In the following table you will find 12 elemental crystals together with their density of states near the Fermi level and Fermi velocity. All of these numbers were calculated with WC in Elk. The crystal structures used here had already been relaxed with r2SCAN.

```
crystal  structure  DOS within 0.2 eV of the Fermi level (states/eV per atom)  mean Fermi velocity (×10⁵ m/s)
Cu             hcp                                                      0.327                           9.871
Si        I4_1/amd                                                      0.354                          12.544
Ge           Pm-3m                                                      0.472                          14.189
Sn        I4_1/amd                                                      0.484                          12.469
Os             hcp                                                      0.583                           7.882
Mo             bcc                                                      0.628                           7.852
K              bcc                                                      0.751                           8.427
Rb             bcc                                                      0.911                           7.415
Ir        P4_2/mnm                                                      1.087                           3.602
Ti             hcp                                                      1.172                           2.627
Ir             hcp                                                      1.181                           5.321
Cs             bcc                                                      1.288                           5.574
```

The Fermi velocity ranges from 2.627 ×10⁵ m/s for Ti to 14.189 ×10⁵ m/s for Ge. Crystals with a higher Fermi velocity mostly have a lower density of states near the Fermi level. Compare Ge with Cu. Although Ge has the higher Fermi velocity, 14.189 ×10⁵ m/s against 9.871 ×10⁵ m/s, its density of states near the Fermi level of 0.472 states/eV per atom is higher than that of Cu, 0.327 states/eV per atom. Another case I want to point out involves Cs and Ir (P4_2/mnm). I obtain a Fermi velocity of 5.574 ×10⁵ m/s for Cs and 3.602 ×10⁵ m/s for Ir (P4_2/mnm), so Cs has the higher Fermi velocity. The density of states near the Fermi level of Cs, however, is higher, with 1.288 states/eV per atom for Cs against 1.087 states/eV per atom for Ir (P4_2/mnm).